Table: entropy at 298 K, band gap and Poisson's ratio of crystals that contain magnesium

For 9 crystals that contain magnesium, we calculated the entropy at 298 K, band gap and Poisson's ratio with PBEsol, using VASP. The results are collected in the following table.

```
crystal       structure  entropy at 298 K (J/(K·mol of atoms))  band gap (eV)  Poisson's ratio
CaMg7Ge4          P-43m                                     31            0.4             0.20
Mg8Si3Pb          Pm-3m                                     29            0.0             0.21
SrMg2Sb2          P-3m1                                     38            0.9             0.23
K4Mg4SbP3          I4mm                                     33            1.5             0.23
NaMgAs           P4/nmm                                     34            1.0             0.25
MgPdSb     half-Heusler                                     36            0.0             0.34
LiMgCdPd          F-43m                                     33            0.0             0.34
Mg3ZnTe4          P-43m                                     39            1.8             0.34
MgZnAg2         Heusler                                     40            0.0             0.36
```

Of all crystals here, CaMg7Ge4 comes out with the lowest Poisson's ratio, 0.20. At the other end is MgZnAg2, with 0.36. In most cases, the crystal with the higher entropy at 298 K also has the higher Poisson's ratio. This does not hold for SrMg2Sb2 and LiMgCdPd. The entropy at 298 K of SrMg2Sb2 is higher (38 J/(K·mol of atoms) against 33 J/(K·mol of atoms)), but its Poisson's ratio of 0.23 is lower than the 0.34 of LiMgCdPd.